**Computed volumes per atom of selected crystals of space group P-4m2**

I calculated the volumes per atom for 10 crystals of space group P-4m2 with vdW-DF-cx, using SIESTA 5.4.2, and list the results below. The mean atomic mass needs no calculation. I derived it from the formula of each crystal.

| crystal | volume per atom (Å³) | mean atomic mass (u) |
|---|---|---|
| ZrTiO4 | 10.517 | 33.8 |
| ZrGeO4 | 10.744 | 38.0 |
| Si3Ge | 21.302 | 39.2 |
| AlBSb2 | 23.947 | 70.3 |
| Zn2TeSe | 26.222 | 84.3 |
| NbGe2Sn | 27.755 | 89.2 |
| AlIn2BSb4 | 29.414 | 94.3 |
| In2SbP | 30.651 | 95.6 |
| Cd2TeSe | 31.096 | 107.8 |
| In2SbAs | 32.117 | 106.6 |

The volume per atom ranges from 10.517 Å³ for ZrTiO4 to 32.117 Å³ for In2SbAs. Crystals with a larger volume per atom mostly have a higher mean atomic mass as well.

The tendency does not hold for In2SbAs and Cd2TeSe. Although In2SbAs has the larger volume per atom, 32.117 Å³ compared with 31.096 Å³, its mean atomic mass of 106.6 u is lower than the 107.8 u of Cd2TeSe. Mean volume per atom: 30.727 Å³ for the 3 crystals that contain indium, 21.655 Å³ for the rest.